**Calculated minimum optical phonon frequency, Debye temperature and elastic constant C12 of crystals of space group R3m**

The following table holds calculated values of the minimum optical phonon frequency, Debye temperature and elastic constant C12 for 11 crystals of space group R3m. The calculations were done with PBEsol in VASP 6.6.1.

```json
[
  {"crystal": "Ti2Si3C5", "min. optical phonon at Γ (cm⁻¹)": 66.8, "elastic Debye temperature (K)": 695.4, "C12 (GPa)": 114.87},
  {"crystal": "Si3Ge", "min. optical phonon at Γ (cm⁻¹)": 90.6, "elastic Debye temperature (K)": 522.1, "C12 (GPa)": 48.61},
  {"crystal": "Al4As3P", "min. optical phonon at Γ (cm⁻¹)": 58.9, "elastic Debye temperature (K)": 409.0, "C12 (GPa)": 48.66},
  {"crystal": "Al2In3P5", "min. optical phonon at Γ (cm⁻¹)": 40.4, "elastic Debye temperature (K)": 354.2, "C12 (GPa)": 49.15},
  {"crystal": "Zn3CdSiSnO8", "min. optical phonon at Γ (cm⁻¹)": 50.7, "elastic Debye temperature (K)": 326.2, "C12 (GPa)": 151.73},
  {"crystal": "Mg2Zn3SeS4", "min. optical phonon at Γ (cm⁻¹)": 34.0, "elastic Debye temperature (K)": 317.3, "C12 (GPa)": 52.83},
  {"crystal": "Ga5Sb3P2", "min. optical phonon at Γ (cm⁻¹)": 35.1, "elastic Debye temperature (K)": 300.8, "C12 (GPa)": 35.25},
  {"crystal": "Mg4HgS5", "min. optical phonon at Γ (cm⁻¹)": 28.1, "elastic Debye temperature (K)": 270.3, "C12 (GPa)": 51.30},
  {"crystal": "CdPbSeS", "min. optical phonon at Γ (cm⁻¹)": 64.5, "elastic Debye temperature (K)": 215.2, "C12 (GPa)": 49.89},
  {"crystal": "GePbSeS", "min. optical phonon at Γ (cm⁻¹)": 38.2, "elastic Debye temperature (K)": 215.0, "C12 (GPa)": 28.80},
  {"crystal": "Cd4HgSe4S", "min. optical phonon at Γ (cm⁻¹)": 19.1, "elastic Debye temperature (K)": 175.8, "C12 (GPa)": 43.83}
]
```

The highest minimum optical phonon frequency in the table is found for Si3Ge (90.6 cm⁻¹), and the lowest for Cd4HgSe4S (19.1 cm⁻¹). A tendency can be seen for the Debye temperature to be higher where the minimum optical phonon frequency is higher. This does not hold for CdPbSeS and Al2In3P5. The minimum optical phonon frequency of CdPbSeS is higher (64.5 cm⁻¹ against 40.4 cm⁻¹), but its Debye temperature is lower, at 215.2 K against 354.2 K. Likewise, GePbSeS does not follow the tendency when set beside Mg2Zn3SeS4. At 38.2 cm⁻¹, its minimum optical phonon frequency is higher than the 34.0 cm⁻¹ of Mg2Zn3SeS4, while its Debye temperature (215.0 K) is lower than that of Mg2Zn3SeS4 (317.3 K).